**Calculated change in volume per atom and distance to the site's neighbours, point defects in crystals that contain thorium**

Below are 10 point defects in crystals that contain thorium with their change in volume per atom and distance to the site's neighbours. All values are calculated: r2SCAN, run in the unnamed plane-wave code.

| crystal | crystal structure | defect | change in volume (%) | mean distance to neighbours (Å) |
|---|---|---|---|---|
| ThB6 | Pm-3m | La-doped, cell of 28 atoms | 0.7 | 3.029 |
| ThInNi | P-62m | 16.7% Pt | 1.6 | 3.009 |
| ThNi2P2 | P4/nmm | 12.5% Ba | 1.2 | 3.174 |
| Th3B2C3 | P2/m | S-doped, cell of 32 atoms | 0.3 | 1.749 |
| ThGe2 | Cmmm | 25% Ba | 6.3 | 3.359 |
| ThPd2Si2 | I4/mmm | Li-doped, cell of 25 atoms | −0.1 | 2.518 |
| ThRu2B2 | Fddd | 25% Fe | −3.7 | 1.998 |
| ThCN | C2/m | Ba-doped, cell of 24 atoms | 3.7 | 2.707 |
| ThIrSi3 | I4mm | 3.7% Ga, −2% biaxial strain in the (001) plane | 0.3 | 2.577 |
| ThOs2Si2 | I4/mmm | Ru-doped, cell of 25 atoms | −0.1 | 2.398 |

A larger distance to the site's neighbours tends to go with a larger change in volume per atom, though not in every case. One exception: La-doped ThB6 has a larger distance to the site's neighbours than Ba-doped ThCN, 3.029 Å against 2.707 Å, but its change in volume per atom is smaller, 0.7 % against 3.7 %. ThGe2 with 25% Ba has the largest distance to the site's neighbours in the table, 3.359 Å. S-doped Th3B2C3 has the smallest, 1.749 Å. 3 crystals contain boron. Their distance to the site's neighbours averages 2.259 Å, against 2.820 Å for the remaining ones.